# Calculated Fermi velocity, Young's modulus and maximum zone-centre phonon frequency without LO shift for crystals of three elements

The values in the table were obtained from PBEsol calculations in VASP and cover the Fermi velocity, Young's modulus and maximum zone-centre phonon frequency without LO shift of 11 crystals of three elements.

| crystal | structure | mean Fermi velocity (×10⁵ m/s) | Young's modulus (GPa) | max. phonon at Γ, no LO shift (cm⁻¹) |
|---|---|---|---|---|
| LiGaAu | half-Heusler | 8.8 | 14 | 334.6 |
| LuZnSn | half-Heusler | 6.4 | 72 | 180.6 |
| InAuPd2 | P3m1 | 5.3 | 73 | 210.9 |
| HfTaGe2 | P4/mmm | 5.0 | 164 | 260.6 |
| HfNbSi | P3m1 | 4.5 | 114 | 410.7 |
| LiCo2Sn | Heusler | 3.1 | 186 | 439.9 |
| MgSiAs2 | P3m1 | 3.0 | 31 | 422.8 |
| MnFeNi | P3m1 | 2.8 | 365 | 343.5 |
| MnFeCo | I4mm | 2.8 | 234 | 294.2 |
| CoNi2Cu | Pmm2 | 2.4 | 239 | 290.4 |
| VGaNi2 | Heusler | 2.3 | 116 | 225.1 |

In this set, the Young's modulus was highest for MnFeNi, with 365 GPa, and lowest for LiGaAu, with 14 GPa. On the whole, the Fermi velocity was lower where the Young's modulus was higher, although the tendency was not strict. Against this tendency, HfTaGe2 had a higher Young's modulus than MgSiAs2 (164 GPa against 31 GPa) but a Fermi velocity that was higher (5.0 ×10⁵ m/s against 3.0 ×10⁵ m/s). Splitting the table gave a mean Young's modulus of 240 GPa for the 3 crystals that contain nickel and of 111 GPa for the rest.